**Comparison of films that contain cadmium by ionisation energy, minimum direct gap and electron affinity**

The table lists ionisation energy, minimum direct gap and electron affinity for 7 films that contain cadmium, calculated with LDA in PySCF 2.15.1. The geometries are those relaxed beforehand with PBEsol.

```json
[
  {"crystal": "Cd2SeS(11-20)", "crystal structure": "P3m1", "film": "4.2 Å", "ionisation energy (eV)": 6.17, "minimum direct gap (eV)": 2.3, "electron affinity (eV)": 3.899},
  {"crystal": "CdSe(110)", "crystal structure": "zinc blende", "film": "4.3 Å", "ionisation energy (eV)": 5.86, "minimum direct gap (eV)": 1.9, "electron affinity (eV)": 3.954},
  {"crystal": "Cd2SnPb2S5(11-20)", "crystal structure": "R3m", "film": "4.0 Å", "ionisation energy (eV)": 5.29, "minimum direct gap (eV)": 1.8, "electron affinity (eV)": 3.481},
  {"crystal": "CdTe(10-10)", "crystal structure": "wurtzite", "film": "7.9 Å", "ionisation energy (eV)": 5.17, "minimum direct gap (eV)": 1.4, "electron affinity (eV)": 3.725},
  {"crystal": "CdHgS2(100)", "crystal structure": "Pmn2_1", "film": "8.3 Å", "ionisation energy (eV)": 6.01, "minimum direct gap (eV)": 1.3, "electron affinity (eV)": 4.693},
  {"crystal": "CdS(11-20)", "crystal structure": "NiAs type", "film": "11.5 Å", "ionisation energy (eV)": 6.33, "minimum direct gap (eV)": 1.0, "electron affinity (eV)": 5.370},
  {"crystal": "CdHgTeS(11-20)", "crystal structure": "R3m", "film": "8.7 Å", "ionisation energy (eV)": 5.40, "minimum direct gap (eV)": 0.9, "electron affinity (eV)": 4.530}
]
```

Across the table, ionisation energies and electron affinities mostly rise together. Compare Cd2SeS(11-20) with CdHgTeS(11-20): the ionisation energy of Cd2SeS(11-20) is higher at 6.17 eV (against 5.40 eV), but its electron affinity of 3.899 eV is smaller than the 4.530 eV of CdHgTeS(11-20). The ionisation energy is highest for CdS(11-20), at 6.33 eV, and lowest for CdTe(10-10), at 5.17 eV.